Crystals that contain silver compared by volume per atom and Fermi velocity

We calculated the volume per atom and Fermi velocity of 7 crystals that contain silver with rVV10, using Quantum ESPRESSO 7.5, and collected the results in the table below. Unlike the other columns, the mean atomic mass is simply worked out from the formula.

```
crystal  structure  volume per atom (Å³)  mean Fermi velocity (×10⁵ m/s)  mean atomic mass (u)
ZrAg     CsCl type                 20.66                           2.749                  99.5
ZrAg          R-3m                 20.60                           3.788                  99.5
ZrAg        P4/nmm                 20.54                           4.771                  99.5
LiAg2Sn    Heusler                 18.82                          11.385                  85.3
Ag2PdSn    Heusler                 18.71                           8.826                 110.2
CuAg2Sn    Heusler                 18.27                          11.274                  99.5
ZnAg     CsCl type                 16.46                          13.852                  86.6
```

Crystals with a larger volume per atom tend to have a lower Fermi velocity, though not in every case. For LiAg2Sn against Ag2PdSn it works the other way: the larger volume per atom belongs to LiAg2Sn (18.82 Å³ against 18.71 Å³), but the Fermi velocity of LiAg2Sn is higher (11.385 ×10⁵ m/s against 8.826 ×10⁵ m/s). Looking at the Fermi velocity, ZnAg comes out on top with 13.852 ×10⁵ m/s, and ZrAg (CsCl type) comes last with 2.749 ×10⁵ m/s. The 3 crystals that contain zirconium have a mean Fermi velocity of 3.769 ×10⁵ m/s, compared with 11.334 ×10⁵ m/s for the others.